**Crystals of four elements: Fermi velocity, shear modulus and minimum optical phonon frequency**

Below are 6 crystals of four elements with their Fermi velocity, shear modulus and minimum optical phonon frequency. The values come from PBEsol calculations run in GPAW. The mean atomic mass comes from the formula alone, not from the calculations.

\begin{tabular}{lrrrrr}
\hline
crystal & structure & mean atomic mass (u) & mean Fermi velocity (×10⁵ m/s) & shear modulus (GPa) & min. optical phonon at Γ (cm⁻¹) \\
\hline
BeFeNiSi & F-43m & 37.91 & 2.9 & 119 & 279.09 \\
LiCdAuSn & F-43m & 108.76 & 10.2 & 11 & 90.46 \\
AlInSbP & Pmm2 & 73.63 & 9.4 & 30 & 63.28 \\
AlNiRhRu & F-43m & 72.41 & 2.2 & 90 & 166.89 \\
TiAlAgIr & F-43m & 93.73 & 2.8 & 42 & 87.52 \\
ZrHfSiB & P4/mmm & 77.15 & 6.7 & 72 & 108.89 \\
\hline
\end{tabular}

The mean atomic mass mostly runs against the shear modulus. A higher shear modulus usually comes with a lower mean atomic mass. Not every crystal fits. TiAlAgIr has the higher shear modulus (42 GPa, against 30 GPa for AlInSbP) but the higher mean atomic mass (93.73 u, against 73.63 u). The shear modulus is highest for BeFeNiSi, at 119 GPa, and lowest for LiCdAuSn, at 11 GPa.